### Computed mean nearest-neighbour distance, Poisson's ratio, bulk modulus and shear modulus of crystals of space group Pm-3m that contain oxygen

The table below lists the mean nearest-neighbour distance, Poisson's ratio, bulk modulus and shear modulus of 18 crystals of space group Pm-3m that contain oxygen, calculated with PBEsol in Quantum ESPRESSO.

\begin{tabular}{lrrrr}
\hline
crystal & mean nearest-neighbour distance (Å) & Poisson's ratio & bulk modulus (GPa) & shear modulus (GPa) \\
\hline
K3IO & 2.85 & 0.22 & 21.3 & 14 \\
Na8S3O & 2.63 & 0.26 & 31.9 & 18 \\
Na3IO & 2.53 & 0.22 & 32.1 & 22 \\
Na8SO3 & 2.49 & 0.26 & 40.6 & 23 \\
Ca3PbO & 2.60 & 0.18 & 57.2 & 47 \\
Ba4SeO3 & 2.94 & 0.26 & 58.0 & 32 \\
Ca3SiO & 2.52 & 0.18 & 65.6 & 54 \\
Ca4SO3 & 2.53 & 0.21 & 89.5 & 63 \\
Sr3CaO4 & 2.52 & 0.24 & 98.3 & 63 \\
Sr3MgO4 & 2.49 & 0.24 & 101.4 & 65 \\
Sc3InO & 2.38 & 0.23 & 108.5 & 71 \\
BaMg3O4 & 2.39 & 0.26 & 110.9 & 62 \\
Sc3GaO & 2.33 & 0.23 & 114.9 & 75 \\
Ca3ZnO4 & 2.33 & 0.24 & 125.6 & 80 \\
SrCd3O4 & 2.40 & 0.31 & 126.1 & 56 \\
SrMg3O4 & 2.28 & 0.22 & 127.9 & 89 \\
CaZn3O4 & 2.20 & 0.29 & 160.8 & 78 \\
Mg3CuO4 & 2.10 & 0.24 & 171.0 & 107 \\
\hline
\end{tabular}

As a tendency, a crystal with a higher bulk modulus also has a higher shear modulus. Not every pair fits. Take SrCd3O4 (bulk modulus 126.1 GPa, shear modulus 56 GPa) and Sr3MgO4 (bulk modulus 101.4 GPa, shear modulus 65 GPa): SrCd3O4 has the higher bulk modulus, yet its shear modulus is lower. If you split the table into the 3 crystals that contain sodium and the rest, the mean bulk modulus is 34.9 GPa for the first group and 102.5 GPa for the second. Of all crystals in the table, Mg3CuO4 has the highest bulk modulus (171.0 GPa), and K3IO has the lowest bulk modulus (21.3 GPa).